# Point defects in crystals that contain indium compared by gap between filled and empty levels and maximum atomic spin moment

We calculated the gap between filled and empty levels and maximum atomic spin moment of 7 point defects in crystals that contain indium with PBE, using SIESTA 5.4.2, and list them in the table. The geometries were taken from an earlier relaxation with r2SCAN, a method different from the one used here.

\begin{tabular}{lrrrr}
\hline
crystal & crystal structure & defect & gap between filled and empty levels (eV) & max. spin moment of an atom (μB) \\
\hline
InN & zinc blende & In vacancy, cell of 31 atoms & 0.00 & 0.6 \\
AlIn5As6 & P3m1 & As vacancy (site 3 of 6), cell of 35 atoms & 0.00 & 0.2 \\
GaInAg2Te4 & I-4 & Ti-doped, cell of 40 atoms & 0.00 & 0.9 \\
Ba2YInTe5 & Cmc2\_1 & Te-on-In antisite, cell of 36 atoms & 0.33 & 0.4 \\
MnIn2O4 & spinel & N-doped, cell of 28 atoms & 0.03 & 4.5 \\
In2O3 & Pbcn & N-doped, cell of 40 atoms & 0.59 & 0.7 \\
ScInSi2O7 & C2 & Sn-doped, cell of 44 atoms & 0.14 & 0.4 \\
\hline
\end{tabular}

The largest maximum atomic spin moment belongs to N-doped MnIn2O4 (4.5 μB) and the smallest to the As vacancy in AlIn5As6 (0.2 μB). For these crystals, there is no evident connection between the gap between filled and empty levels and the maximum atomic spin moment. Averaged over the 3 crystals that contain oxygen, the maximum atomic spin moment comes to 1.9 μB. For the remaining crystals the mean is 0.5 μB.